We look at 8 crystals of space group Pm. Their minimum direct gaps were calculated with GLLB-SC. The code was GPAW. The structures used here come from an earlier relaxation with rVV10. Mean atomic mass comes from the formula alone. No calculation is needed.

| crystal | minimum direct gap (eV) | mean atomic mass (u) |
|---|---|---|
| WMoO6 | 3.754 | 46.97 |
| Ge4Se3S | 1.940 | 69.94 |
| GeSnSeS | 1.538 | 75.59 |
| Ge3SnTeSe3 | 0.922 | 87.64 |
| Sn4Se3S | 1.534 | 92.98 |
| Mo4Te7Se | 1.122 | 113.00 |
| SnPb3TeSe3 | 0.562 | 138.10 |
| W4Te7Se | 1.086 | 142.29 |

- The largest minimum direct gap in the table belongs to WMoO6. The smallest belongs to SnPb3TeSe3.
- Minimum direct gap and mean atomic mass tend to move in opposite directions. Where the minimum direct gap is larger, the mean atomic mass is usually lower.
- Compare Mo4Te7Se with Ge3SnTeSe3. Mo4Te7Se has the larger minimum direct gap: 1.122 eV against 0.922 eV. Its mean atomic mass is higher, though: 113.00 u against 87.64 u.